This table covers 14 crystals that contain hafnium. For each crystal it gives density of states near the Fermi level, formation energy and volume per atom. The values come from HSE06 calculations run in the unnamed code.

```
crystal    structure  DOS within 0.2 eV of the Fermi level (states/eV per atom)  formation energy (eV/atom)  volume per atom (Å³)
HfNbV2N4      P4/mmm                                                        0.3                      −1.389                  10.3
HfNb3N4       I4/mmm                                                        0.4                      −1.216                  10.8
HfTiCN          P4mm                                                        0.2                      −1.411                  11.0
Hf2Nb2CN3       P4mm                                                        0.3                      −1.336                  11.2
Hf3TaN4       P4/mmm                                                        0.3                      −1.548                  11.3
Hf4CN3        I4/mmm                                                        0.2                      −1.649                  11.8
HfNiSi2       Pmn2_1                                                        0.2                      −0.597                  14.0
Hf2TaN          Cmmm                                                        0.3                      −0.807                  16.2
Hf2GaC      P6_3/mmc                                                        0.2                      −0.865                  16.3
Hf2NbN          Cmmm                                                        0.4                      −0.813                  16.4
HfTaMo4         Cmmm                                                        0.4                      −0.131                  16.6
ZrHf2N          Cmmm                                                        0.3                      −0.994                  17.7
ScHfAl        P4/nmm                                                        0.7                      −0.233                  22.2
ScHfSb        P4/nmm                                                        0.6                      −0.768                  22.8
```

For ScHfSb, the volume per atom is 22.8 Å³. No other crystal in the table reaches this value. At the other end, HfNbV2N4 has the smallest volume per atom, 10.3 Å³. The volume per atom and the formation energy mostly rise together. Where the volume per atom is larger, the formation energy is usually higher too. ZrHf2N and HfNiSi2 are an example of an exception. Although the volume per atom of ZrHf2N is larger, at 17.7 Å³ against 14.0 Å³, its formation energy is lower, at −0.994 eV/atom against −0.597 eV/atom. A further exception concerns Hf4CN3 and HfNb3N4. Of the two, Hf4CN3 has the larger volume per atom: 11.8 Å³ compared with 10.8 Å³. Yet the formation energy of Hf4CN3 is lower than that of HfNb3N4: −1.649 eV/atom compared with −1.216 eV/atom. Consider the 9 crystals that contain nitrogen. Their volume per atom averages 13.0 Å³. The remaining crystals average 18.4 Å³.